**Calculated distance to the site's neighbours and change in volume per atom for ruthenium-doped crystals**

This table covers 10 ruthenium-doped crystals. For each, the distance to the site's neighbours and change in volume per atom were computed with PET-OMat-S. UPET was used.

| crystal | crystal structure | defect | mean distance to neighbours (Å) | change in volume (%) |
|---|---|---|---|---|
| InN | wurtzite | Ru-doped, cell of 48 atoms | 1.9831 | -0.497 |
| GaP | wurtzite | Ru-doped, cell of 36 atoms | 2.2973 | -0.480 |
| K2TaNbO6 | P4mm | Ru-doped, cell of 40 atoms | 2.0001 | -1.137 |
| FePd | R-3m | Ru-doped, cell of 32 atoms | 2.7136 | 0.439 |
| CoSi | CsCl type | Ru-doped, cell of 32 atoms | 2.4821 | 1.360 |
| TaIrSi | Pnma | Ru-doped, cell of 24 atoms | 2.4011 | -0.085 |
| AlFe3 | Fm-3m | Ru-doped, cell of 32 atoms | 2.5358 | 0.938 |
| NiSi2 | fluorite | Ru-doped, cell of 24 atoms | 2.3972 | 1.617 |
| Si | diamond | Ru-doped, cell of 54 atoms | 2.3283 | -0.016 |
| CuInS2 | I-42d | Ru-doped, cell of 40 atoms | 2.3173 | 0.690 |

On the whole, the change in volume per atom is larger in crystals whose distance to the site's neighbours is larger. The trend is not without exceptions. Against this tendency, the change in volume per atom of Ru-doped FePd (0.439 %) is smaller than that of Ru-doped NiSi2 (1.617 %), although Ru-doped FePd has a larger distance to the site's neighbours (2.7136 Å against 2.3972 Å).

Of all entries, the distance to the site's neighbours of Ru-doped FePd is largest (2.7136 Å). That of Ru-doped InN is smallest (1.9831 Å). Ru-doped GaP and Ru-doped CuInS2 have nearly the same distance to the site's neighbours: 2.2973 Å and 2.3173 Å. Their change in volume per atom differs clearly, -0.480 % against 0.690 %.